## Table of lattice parameter a and formation energy for crystals of space group C222

The table below lists the lattice parameter a and formation energy I have calculated so far for 12 crystals of space group C222, using SevenNet-l3i5+D3(BJ) in SevenNet.

\begin{tabular}{lrr}
\hline
crystal & a (Å) & formation energy (eV/atom) \\
\hline
MgZnHgTe3 & 6.34 & -0.43 \\
Y3AlIn4N8 & 6.66 & -0.75 \\
Y3AlGaIn3N8 & 6.57 & -0.76 \\
Y3AlGa4N8 & 6.50 & -0.87 \\
ZrGe3O8 & 5.39 & -1.99 \\
Si2SnO6 & 5.21 & -2.28 \\
Zn2BeF6 & 5.77 & -2.53 \\
ZrHfSn2O8 & 5.66 & -2.54 \\
ZrSi3O8 & 5.15 & -2.66 \\
TiSi2O6 & 5.15 & -2.84 \\
ZnBe2F6 & 5.01 & -2.90 \\
ZrHfTi2O8 & 5.53 & -3.24 \\
\hline
\end{tabular}

- As far as I can see, the formation energy tends to follow the lattice parameter a: where the lattice parameter a is larger, the formation energy is usually higher too.
- The trend fails for ZrHfTi2O8 and ZrSi3O8. ZrHfTi2O8 leads in lattice parameter a, 5.53 Å to 5.15 Å, and yet its formation energy of -3.24 eV/atom is lower than the -2.66 eV/atom of ZrSi3O8.
- Among these results, ZrHfTi2O8 has the lowest formation energy (-3.24 eV/atom) and MgZnHgTe3 the highest formation energy (-0.43 eV/atom).
- For the 3 entries that contain yttrium, I get a mean formation energy of -0.79 eV/atom. The other crystals give a mean of -2.38 eV/atom.